We calculated the density and minimum direct gap of 10 crystals that contain hafnium with SCAN in VASP. The table collects the results. Calculations of this kind do not establish that each of these crystals can be prepared, and some are purely hypothetical.

<table>
<tr><th>crystal</th><th>structure</th><th>density (g/cm³)</th><th>minimum direct gap (eV)</th></tr>
<tr><td>ZrHfSe4</td><td>P-4m2</td><td>6.8</td><td>0.638</td></tr>
<tr><td>HfC</td><td>P6_3mc</td><td>10.3</td><td>1.132</td></tr>
<tr><td>Ca2HfTiO6</td><td>P4/mmm</td><td>5.4</td><td>2.420</td></tr>
<tr><td>MgHfN2</td><td>R-3m</td><td>8.7</td><td>2.734</td></tr>
<tr><td>HfPbO3</td><td>cubic perovskite</td><td>10.4</td><td>2.804</td></tr>
<tr><td>BaHfSb2O8</td><td>P-3m1</td><td>5.4</td><td>3.061</td></tr>
<tr><td>Zr2HfTiO8</td><td>C222</td><td>5.5</td><td>3.440</td></tr>
<tr><td>KHf2BiO6</td><td>Pmm2</td><td>8.4</td><td>3.790</td></tr>
<tr><td>ZrHfO4</td><td>R-3m</td><td>8.6</td><td>4.116</td></tr>
<tr><td>HfO2</td><td>P4_2/mnm</td><td>9.5</td><td>4.436</td></tr>
</table>

For these crystals, minimum direct gap and density are not clearly related.